For this exercise we calculated the densities of states near the Fermi level of 10 crystals of space group R3m with rev-vdW-DF2, using Quantum ESPRESSO 7.5, and collected the results in the table. The mean atomic mass is included for comparison. It is taken from the formula and does not depend on the calculations.

```
crystal	mean atomic mass (u)	DOS within 0.2 eV of the Fermi level (states/eV per atom)
Si3C2	21.66	0.16
GaB3Sb2N2	46.71	0.13
Sn2C3	54.69	0.16
Si4Ge3PbC2	56.15	0.24
GeSn2C2	66.81	0.33
InBSbAs	80.58	0.38
NbSe2	83.62	0.72
GeSnPbTe4	129.85	0.56
GePbBiAs	140.93	0.37
NiPb3Te4	148.84	0.70
```

The density of states near the Fermi level is highest for NbSe2, at 0.72 states/eV per atom, and lowest for GaB3Sb2N2, at 0.13 states/eV per atom. In most cases, the crystal with the higher mean atomic mass also has the higher density of states near the Fermi level.

The tendency does not hold for GePbBiAs and NbSe2. The mean atomic mass of GePbBiAs is higher, 140.93 u against 83.62 u, but its density of states near the Fermi level, 0.37 states/eV per atom, is lower than that of NbSe2, 0.72 states/eV per atom. Split the table into the 4 crystals that contain carbon and the rest. The mean density of states near the Fermi level is 0.22 states/eV per atom in the first group and 0.48 states/eV per atom in the second.